Each row of the table is one of 16 crystals of space group P-6m2, and the columns give the longitudinal speed of sound and minimum optical phonon frequency. All values come from calculations with PBEsol, run in VASP.

| crystal | longitudinal speed of sound (km/s) | min. optical phonon at Γ (cm⁻¹) |
|---|---|---|
| CsSn2AsBr2 | 3.03 | 41.3 |
| RbSr2AsI2 | 3.09 | 42.3 |
| KSnPBr2 | 3.22 | -227.1 |
| KSn2AsBr2 | 3.25 | 48.4 |
| Cu3Ag3Sn2 | 4.03 | 56.3 |
| Sr2NiCuSb2 | 4.11 | 62.4 |
| SrAlSn | 4.26 | -27.2 |
| CoAg2Sn2 | 4.33 | 81.6 |
| Y4As2S3 | 4.97 | 35.3 |
| KSrCO3F | 5.08 | 60.1 |
| Sr2NiCuP2 | 5.34 | 96.3 |
| NiRu3 | 6.65 | 131.1 |
| AlWC2 | 6.70 | 223.2 |
| HfNbN2 | 6.91 | 140.8 |
| NbVCN | 8.05 | 241.6 |
| AlMoC2 | 8.12 | 230.7 |

Crystals with a higher longitudinal speed of sound mostly have a higher minimum optical phonon frequency as well, though not in every case. Y4As2S3 and Cu3Ag3Sn2 go against this tendency. The longitudinal speed of sound of Y4As2S3 (4.97 km/s) is higher than that of Cu3Ag3Sn2 (4.03 km/s), yet its minimum optical phonon frequency (35.3 cm⁻¹) is lower than the minimum optical phonon frequency of Cu3Ag3Sn2 (56.3 cm⁻¹). SrAlSn and RbSr2AsI2 also go against the tendency. Of the two, SrAlSn has the higher longitudinal speed of sound (4.26 km/s versus 3.09 km/s), and still its minimum optical phonon frequency is lower, with -27.2 cm⁻¹ for SrAlSn against 42.3 cm⁻¹ for RbSr2AsI2. The 3 crystals that contain bromine have a mean minimum optical phonon frequency of -45.8 cm⁻¹, and the others one of 105.7 cm⁻¹.

Where a phonon frequency is listed with a minus sign, the frequency is imaginary. A structure with such a mode is not stable in the form shown here.